The table lists the elastic constant C13, elastic constant C33, band gap and elastic constant C12 of 7 crystals of space group R-3m that contain gallium, calculated with HSE06 in the unnamed plane-wave code.

| crystal | C13 (GPa) | C33 (GPa) | band gap (eV) | C12 (GPa) |
|---|---|---|---|---|
| HfZn3Ga3 | 31 | 151.27 | 0.00 | 53.6 |
| GaIn4N5 | 100 | 404.53 | 1.34 | 153.6 |
| GaAgO2 | 76 | 443.36 | 2.03 | 91.8 |
| Sc4GaN5 | 95 | 465.03 | 1.37 | 128.3 |
| AlGaAu2O4 | 106 | 499.94 | 1.38 | 102.5 |
| AlGaCu2O4 | 94 | 541.85 | 2.86 | 86.8 |
| Al4GaN5 | 68 | 689.85 | 4.76 | 126.4 |

The elastic constant C33 mostly increases with the band gap, so a larger band gap usually means a higher elastic constant C33. GaAgO2 and Sc4GaN5 run against this tendency. GaAgO2 has the larger band gap of the two (2.03 eV against 1.37 eV), yet its elastic constant C33 is lower (443.36 GPa against 465.03 GPa). A mean band gap of 3.00 eV is found for the 3 crystals that contain aluminium, while the other crystals average 1.19 eV. The band gap is largest for Al4GaN5 and smallest for HfZn3Ga3.